### Crystals of 5 elements and their formation energy and volume per atom

This table holds the formation energy and volume per atom of 13 crystals of 5 elements. The numbers come from r2SCAN+rVV10 calculations run in the unnamed plane-wave code.

```
crystal        structure  formation energy (eV/atom)  volume per atom (Å³)
Ge2Sn2TeSe2S          Pm                      −0.312                 25.98
Nb2WTe2Se2S2        P3m1                      −0.723                 22.85
Nb2WMoSe6S2         Pmm2                      −0.915                 20.80
Mg2Zn2Cd2Se5S       P3m1                      −0.991                 25.00
Mg2Zn3CdSe5S        P3m1                      −1.012                 24.00
K3NaTeSeO8          P3m1                      −1.561                 16.13
Cd4SiGeSn2O12        R-3                      −1.803                 10.86
Sr2CaCu2Sb2O8     I4/mmm                      −1.849                 14.02
Sr2CaZn2Sb2O8     I4/mmm                      −1.957                 14.23
Mg4SiGeSn2O12         R3                      −2.489                  9.95
ZrTiSnPbO6           R3m                      −2.635                 13.39
Sr2MgNb2PbO9       P-3m1                      −2.962                 12.81
ZrHfSiGeO8           I-4                      −3.161                 10.03
```

- The formation energy spans from −3.161 eV/atom for ZrHfSiGeO8 to −0.312 eV/atom for Ge2Sn2TeSe2S.
- Compare the formation energy and volume per atom columns. Mostly, where the formation energy is higher, the volume per atom is larger too.
- Compare Nb2WTe2Se2S2 (formation energy −0.723 eV/atom, volume per atom 22.85 Å³) with Mg2Zn2Cd2Se5S (formation energy −0.991 eV/atom, volume per atom 25.00 Å³). Nb2WTe2Se2S2 has the higher formation energy, yet the smaller volume per atom.
- Group the crystals by whether they contain sulfur. The 5 that do have a mean formation energy of −0.791 eV/atom. Those that do not have a mean of −2.302 eV/atom.